### Calculated maximum zone-centre phonon frequency without LO shift, lattice parameter a and density of crystals of space group C2/m that contain oxygen

For each of 6 crystals of space group C2/m that contain oxygen, the table shows the maximum zone-centre phonon frequency without LO shift, lattice parameter a and density. These figures were computed with GFN1-xTB, using tblite.

| crystal | max. phonon at Γ, no LO shift (cm⁻¹) | a (Å) | density (g/cm³) |
|---|---|---|---|
| HfGa4O8 | 653.40 | 12.82 | 6.1 |
| Ga4SnO8 | 646.60 | 12.49 | 5.8 |
| Ru3PbO8 | 633.42 | 9.18 | 7.5 |
| IrRu3O8 | 557.49 | 9.06 | 8.0 |
| TiRu3O8 | 532.54 | 8.99 | 6.5 |
| ZnGa4CdO8 | 516.81 | 10.40 | 6.0 |

HfGa4O8 has the highest maximum zone-centre phonon frequency without LO shift in the table, 653.40 cm⁻¹. The lowest maximum zone-centre phonon frequency without LO shift belongs to ZnGa4CdO8, at 516.81 cm⁻¹. Where the maximum zone-centre phonon frequency without LO shift is higher, the lattice parameter a is mostly larger too. Compare IrRu3O8 with ZnGa4CdO8. With 557.49 cm⁻¹ against 516.81 cm⁻¹, IrRu3O8 has the higher maximum zone-centre phonon frequency without LO shift. Its lattice parameter a, however, is smaller, at 9.06 Å against 10.40 Å.